### Comparison of volume per atom and density across crystals that contain antimony

For 18 crystals that contain antimony, the volume per atom and density were calculated with r2SCAN+D3(BJ) in VASP. The results follow. Mean atomic mass is determined by the formula and was not calculated.

```
crystal        structure  volume per atom (Å³)  density (g/cm³)  mean atomic mass (u)
Sb2Te2Se              Cm                31.002             6.19                   116
SrSbSe2F          P4/nmm                23.773             5.40                    77
ScSbTe2Se            R3m                29.228             5.69                   100
SnSbCl              P3m1                30.538             5.00                    92
Sb4Te5Se            C2/m                31.834             6.28                   120
InBi2SbS6             Cm                24.748             5.68                    85
InSb               I-4m2                26.980             7.28                   118
Bi2Sb2Se3S3           Cm                26.523             6.23                    99
AuSb2           fluorite                26.121             9.33                   147
Sb2TeSe2            R-3m                28.772             6.11                   106
BiSbS3               R3m                25.127             5.64                    85
InSbSe3             C2/m                26.099             6.03                    95
Bi2Sb2Te3S3           Cm                29.220             6.48                   114
LiSbS2              C2/c                20.454             3.91                    48
Sb4Se3S3          Pmn2_1                26.093             5.22                    82
YSbI6                 R3                42.358             4.76                   122
GaSb3Te2Se2S2         Cm                27.256             5.56                    91
AlGa3Sb4             R3m                28.593             5.25                    90
```

The mean atomic mass and the volume per atom broadly increase together across the table. An exception is AuSb2. With a higher mean atomic mass than SnSbCl (147 u and 92 u), it has the smaller volume per atom (26.121 Å³ and 30.538 Å³).

Another case concerns InSb and ScSbTe2Se. The mean atomic mass is higher for InSb (118 u versus 100 u), and yet the volume per atom of InSb (26.980 Å³) is smaller than that of ScSbTe2Se (29.228 Å³). At the two ends of the range in volume per atom stand YSbI6, with 42.358 Å³, and LiSbS2, with 20.454 Å³. With almost equal mean atomic masses, 120 u for Sb4Te5Se and 122 u for YSbI6, the two crystals still differ markedly in volume per atom: 31.834 Å³ against 42.358 Å³.